## Calculated values of maximum zone-centre phonon frequency without LO shift, density and minimum optical phonon frequency across crystals that contain niobium

Using r2SCAN as implemented in the unnamed code, we computed the maximum zone-centre phonon frequency without LO shift, density and minimum optical phonon frequency of 13 crystals that contain niobium. The table below summarizes these values.

```
crystal    structure  max. phonon at Γ, no LO shift (cm⁻¹)  density (g/cm³)  min. optical phonon at Γ (cm⁻¹)
TaNbMo2         P2/m                                239.53           11.597                              144
Nb3Sb          Pm-3n                                240.36            9.033                              111
Nb2Mo3        I4/mmm                                258.56            9.547                              110
NbAu3Se4       P-43m                                265.34            7.452                               28
Nb6As5P        P-62m                                338.45            7.686                              139
Nb2GeC      P6_3/mmc                                600.30            7.816                              104
Ti2TaNbC4     P4/mmm                                679.33            8.105                              136
HfNb3C2N2      P-6m2                                706.48            9.466                               96
K3Ta2NbO9     P4/mmm                                835.58            6.230                             -187
CsKNb2O6         R3m                                857.35            5.333                              143
NbInO4          C2/m                                895.85            5.264                               79
NbAl2SbO8         Cm                                945.36            4.673                              121
NbAlO4           P-1                                977.06            4.212                               87
```

The density ranges from 4.212 g/cm³ for NbAlO4 up to 11.597 g/cm³ for TaNbMo2. As a rule, though not without exceptions, a higher density goes along with a lower maximum zone-centre phonon frequency without LO shift in this set. An exception is HfNb3C2N2: its density is higher than that of NbAu3Se4 (9.466 g/cm³ against 7.452 g/cm³), yet its maximum zone-centre phonon frequency without LO shift is higher (706.48 cm⁻¹ against 265.34 cm⁻¹). The density of Nb2Mo3 (9.547 g/cm³) is close to that of HfNb3C2N2 (9.466 g/cm³), whereas their maximum zone-centre phonon frequency without LO shift is clearly different (258.56 cm⁻¹ and 706.48 cm⁻¹). The mean density is 5.142 g/cm³ among the 5 crystals that contain oxygen and 8.838 g/cm³ among the rest. A negative entry among the phonon frequencies listed here denotes an imaginary frequency, and its presence shows that the crystal is not stable in the given structure.